# Band gaps for crystals of four elements

The table lists 15 crystals of four elements with their band gaps, calculated with revPBE in GPAW. Geometries: relaxed earlier with PBE. The mean atomic mass is not a calculated result. It follows from the formula.

| crystal | mean atomic mass (u) | band gap (eV) |
|---|---|---|
| Li4InAuPb2 (R-3m) | 94.2 | 0.000 |
| Ga3InAsN3 (P3m1) | 55.1 | 0.000 |
| Cu2MoSnS6 (R3) | 53.4 | 0.000 |
| HfTi2NbO8 (C2/m) | 41.3 | 0.000 |
| GaInSbAs (R3m) | 95.3 | 0.000 |
| Na2TaNbS6 (Fm-3m) | 51.2 | 0.000 |
| Hg4Te2SeS (Pmm2) | 146.1 | 0.000 |
| Sr2TiPbO6 (P4/mmm) | 52.6 | 0.271 |
| LiAgGeO3 (Pmm2) | 39.2 | 0.666 |
| GaHgTeSe (C2) | 119.2 | 1.054 |
| TiSnPb2O6 (Pmm2) | 67.7 | 1.944 |
| ZrTiPb2O6 (R3m) | 64.9 | 2.684 |
| ZrHfPb2O6 (Cm) | 78.0 | 3.099 |
| LaLuAl2O6 (P-3m1) | 46.4 | 3.322 |
| Na2TaNbO6 (C2) | 41.6 | 3.890 |

For HfTi2NbO8 and Na2TaNbO6, the mean atomic masses nearly coincide at 41.3 u and 41.6 u, whereas the band gap is 0.000 eV for HfTi2NbO8 and 3.890 eV for Na2TaNbO6. The mean atomic mass is of no clear help in judging the band gap for these crystals.

These results do not establish that every crystal listed can be made. Some have been described only on paper.